Results for point defects in crystals that contain aluminium: outward shift of the neighbours, defect formation energy and maximum shift of a host atom

The table lists 14 point defects in crystals that contain aluminium together with their outward shift of the neighbours, defect formation energy and maximum shift of a host atom. All values were calculated with PBEsol in VASP 6.6.1.

\begin{tabular}{lrrrrr}
\hline
crystal & crystal structure & defect & mean outward shift of neighbours (Å) & defect formation energy (eV) & max. shift of a host atom (Å) \\
\hline
AlGaIn2O6 & P-6m2 & O vacancy (next to 3 Ga), cell of 29 atoms & -0.1 & 4.38 & 0.10 \\
TiAl6Mo & C2/m & Mo-on-Al antisite (next to 8 Al, 2 Mo and 2 Ti), cell of 24 atoms & 0.0 & 1.38 & 0.10 \\
Al4CuAu & I422 & Cu-on-Al antisite, cell of 24 atoms & 0.0 & 0.57 & 0.17 \\
AlIn4P5 & R3m & P vacancy (site 1 of 5), cell of 29 atoms & -0.3 & 2.42 & 0.37 \\
AlGaAsP & Pmm2 & Al-on-P antisite, cell of 32 atoms & 0.1 & 3.43 & 0.21 \\
LaAlO3 & Imma & Al vacancy, cell of 39 atoms & 0.1 & 12.29 & 0.15 \\
AlGaIn2Sb4 & R3m & In-on-Ga antisite, cell of 32 atoms & 0.1 & 0.04 & 0.13 \\
ScAl2N3 & Cm & N vacancy (site 1 of 6), cell of 35 atoms & -0.1 & 4.32 & 0.09 \\
Al2NiRu & P4/mmm & Al vacancy, cell of 31 atoms & 0.0 & 3.86 & 0.06 \\
Al3CoCuIr & P4mm & Cu vacancy, cell of 23 atoms & 0.0 & 0.56 & 0.07 \\
YAlNi & P-62m & Ni-on-Al antisite, cell of 27 atoms & 0.0 & 0.85 & 0.09 \\
AlGa4Sb3As2 & R3m & Ga vacancy (site 1 of 4), cell of 29 atoms & -0.2 & 2.68 & 0.59 \\
Al4GaInP6 & C222 & P vacancy (next to 4 Al), cell of 23 atoms & -0.2 & 4.00 & 0.40 \\
Al3Cu2Ir & Cmmm & Al vacancy (8-fold site), cell of 23 atoms & -0.1 & 1.47 & 0.24 \\
\hline
\end{tabular}

Of all the crystals here, the Al vacancy in LaAlO3 has the highest defect formation energy, with 12.29 eV. The lowest defect formation energy is found for the In-on-Ga antisite in AlGaIn2Sb4, with 0.04 eV. The outward shift of the neighbours and the defect formation energy show no clear relation in this table. For the defect formation energy, a mean of 0.87 eV holds for the 3 crystals that contain copper, and a mean of 3.60 eV for the others.

All defects here carry no charge, and their energies refer to atoms exchanged with the pure elements.